The table below lists the elastic constant C33 and elastic constant C11 of 13 crystals that contain zinc. I calculate all values with PET-MAD-S 1.6+D3(BJ) in UPET.

```
crystal      structure  C33 (GPa)  C11 (GPa)
ZnAlPS             R3m        155      143.1
Zn2Hg2SeS3         R3m        114       89.0
Zn3Be2SeS4         R3m        172      133.9
ZnHgSeS            R3m        114       81.7
Mg2Zn3SeS4         R3m        118      104.6
BaZnPF          P4/nmm         84      117.3
ZnGeS3             R3c        129      132.2
Zn2Cd3Se2S3        R3m        109       88.8
ZnCdAsBr           R3m         40       62.5
BaZnSbF         P4/nmm         55       99.9
Zn3CdS4           P3m1        140      107.2
Zn2TeSe           P3m1        111       91.4
MgZnHgS3          P3m1        115       89.8
```

ZnCdAsBr has the lowest elastic constant C11, 62.5 GPa, and ZnAlPS the highest, 143.1 GPa. The elastic constant C33 and the elastic constant C11 mostly go together. A higher elastic constant C33 usually comes with a higher elastic constant C11. Against this tendency, MgZnHgS3 has a higher elastic constant C33 than BaZnPF (115 GPa against 84 GPa) and yet a lower elastic constant C11 (89.8 GPa against 117.3 GPa). I find the same kind of exception when I compare ZnHgSeS with BaZnSbF. With 114 GPa against 55 GPa, ZnHgSeS has the higher elastic constant C33, and still its elastic constant C11 is lower: 81.7 GPa, where BaZnSbF gives 99.9 GPa. The crystals that contain cadmium (3 of them) have a mean elastic constant C11 of 86.2 GPa, the others one of 108.3 GPa.